We calculated the band gap and effective hole mass of 10 crystals of space group Pm. The method was LDA. The program was GPAW. The results are collected in the table below.

```
crystal        band gap (eV)  hole mass (mₑ)
Hf2GeSnO8                2.8           2.770
Ta3VO10                  1.1           2.321
TaVO5                    0.7           1.835
Si2GeN4                  3.8           1.170
ZrHf3Pb4S12              0.9           0.563
Al2In2As3P               0.7           0.379
Al4SbAs2P                0.6           0.359
Zn5Hg3S8                 0.7           0.272
Zn8Cd2Te5Se4S            0.4           0.227
Cd8Se7S                  0.5           0.157
```

The band gap and the effective hole mass tend to move together. Where the band gap is larger, the effective hole mass is usually larger too. A few crystals may not follow this. Be careful with this trend. For Si2GeN4, the band gap is 3.8 eV and the effective hole mass is 1.170 mₑ. For Ta3VO10, the band gap is 1.1 eV and the effective hole mass is 2.321 mₑ. Here the larger band gap comes with an effective hole mass that is smaller. Take the 3 crystals that contain oxygen. Their effective hole mass averages 2.309 mₑ. The other crystals average 0.447 mₑ. Which crystal has the largest effective hole mass? The answer is Hf2GeSnO8, with 2.770 mₑ. The smallest effective hole mass is found for Cd8Se7S, with 0.157 mₑ. Calculations like these cannot tell us whether every one of these crystals can be made. Some of them exist only on paper.